## Crystals of space group R-3m and their calculated elastic constant C11, elastic constant C12 and elastic constant C33

Listed below are the elastic constant C11, elastic constant C12 and elastic constant C33 of 16 crystals of space group R-3m, as calculated using MACE-MPA-0 and the MACE code. The mean atomic mass listed in the table follows from the composition and requires no calculation.

```
crystal	mean atomic mass (u)	C11 (GPa)	C12 (GPa)	C33 (GPa)
SrPbSe2	113.2	71.4	20	63.49
EuZnTe2	118.1	41.3	46	79.63
CaAg4Sb2	102.2	90.2	50	69.65
Mg2ZnAg3	72.9	116.8	52	110.85
Sc4CuAg3O8	43.4	187.9	66	293.46
ZnPb3S4	101.9	32.4	86	89.23
ZnPb6S7	109.5	14.1	98	80.43
NiRuGe4	75.0	150.3	102	180.22
Sc4VN5	30.1	420.0	114	435.82
Y4GaN5	49.5	268.0	114	302.11
Si5PbN8	32.8	505.8	128	395.99
Ba2HgB2O6	53.9	113.9	135	75.02
Ta3Sb2	157.3	193.4	137	158.96
Al2Cu3Ru3	68.5	268.4	172	326.11
Hf5CO4	96.8	390.7	205	317.02
AlMo	61.5	213.4	215	313.83
```

The data suggest that the elastic constant C11 is generally higher in crystals whose elastic constant C12 is higher. One departure from the trend involves AlMo and Si5PbN8: AlMo has the higher elastic constant C12 of the two (215 GPa versus 128 GPa) but the lower elastic constant C11 (213.4 GPa versus 505.8 GPa). A further exception is found for ZnPb6S7 and CaAg4Sb2. Although ZnPb6S7 has the higher elastic constant C12 (98 GPa against 50 GPa), its elastic constant C11 is lower than that of CaAg4Sb2 (14.1 GPa against 90.2 GPa).